### Density of states near the Fermi level and degree of spin polarisation near the Fermi level across a set of crystals of three elements

Using GPAW with LDA, the density of states near the Fermi level and degree of spin polarisation near the Fermi level were calculated for 10 crystals of three elements, and the results are gathered in the table. The geometries were taken from an earlier relaxation carried out with rev-vdW-DF2. The mean atomic mass is not a calculated result but follows directly from the chemical formula.

| crystal | structure | DOS within 0.2 eV of the Fermi level (states/eV per atom) | degree of spin polarisation (%) | mean atomic mass (u) |
|---|---|---|---|---|
| FeCuI4 | P2/m | 1.03 | 35 | 104 |
| VGe2Bi | R3m | 0.80 | 17 | 101 |
| Mn2SbP2 | P6_3/mmc | 0.70 | 19 | 59 |
| Ga2FeS4 | P-3m1 | 0.67 | 47 | 46 |
| MoSnCl4 | P2/m | 0.60 | 17 | 59 |
| CrWTe4 | P-6m2 | 0.55 | 35 | 124 |
| NbFeSe4 | P2/m | 0.54 | 44 | 77 |
| VMoCl4 | P2/m | 0.53 | 40 | 48 |
| Zn2CrSe4 | P-42m | 0.39 | 100 | 71 |
| VPtS4 | P-3m1 | 0.39 | 49 | 62 |

In this set the degree of spin polarisation near the Fermi level and the density of states near the Fermi level pull in opposite directions: where the degree of spin polarisation near the Fermi level is higher, the density of states near the Fermi level is mostly lower. Still, there are departures from the trend, such as FeCuI4 and MoSnCl4. Here FeCuI4 has the higher degree of spin polarisation near the Fermi level, at 35 % against 17 %, while its density of states near the Fermi level is higher, at 1.03 states/eV per atom against 0.60 states/eV per atom. A similar case is Ga2FeS4 compared with CrWTe4. Although the degree of spin polarisation near the Fermi level of Ga2FeS4 is higher (47 % versus 35 %), its density of states near the Fermi level is higher, at 0.67 states/eV per atom compared with 0.55 states/eV per atom.